### Crystals of space group Pmm2: densities of states near the Fermi level

Below you will find 13 crystals of space group Pmm2. Their densities of states near the Fermi level were computed with PBE in VASP 6.6.1. Before running these calculations, we relaxed all structures with PBEsol. The mean atomic mass does not come out of the calculations but follows from the chemical formula.

```
crystal       mean atomic mass (u)  DOS within 0.2 eV of the Fermi level (states/eV per atom)
ZrTi2CoSi4                      45                                                       0.55
In2Co3Ag3Bi2                   115                                                       0.50
Ge2SnPb                        118                                                       0.19
MnNiPd2                         82                                                       1.15
BaCrTeS                         87                                                       0.29
ZrTi2NiSi4                      45                                                       0.66
CuAg5Sn2                       105                                                       0.28
RuOsB4                          56                                                       0.21
ZrNbGe2O6                       43                                                       0.22
Fe2CoPt2Ir3                    142                                                       1.03
MnCoB4                          26                                                       0.27
CuAu5Sn2                       161                                                       0.30
SiGe2C                          46                                                       0.15
```

Sorting by mean atomic mass does not bring any clear order into density of states near the Fermi level for this set. Among these crystals, MnNiPd2 has the highest density of states near the Fermi level (1.15 states/eV per atom) and SiGe2C the lowest (0.15 states/eV per atom).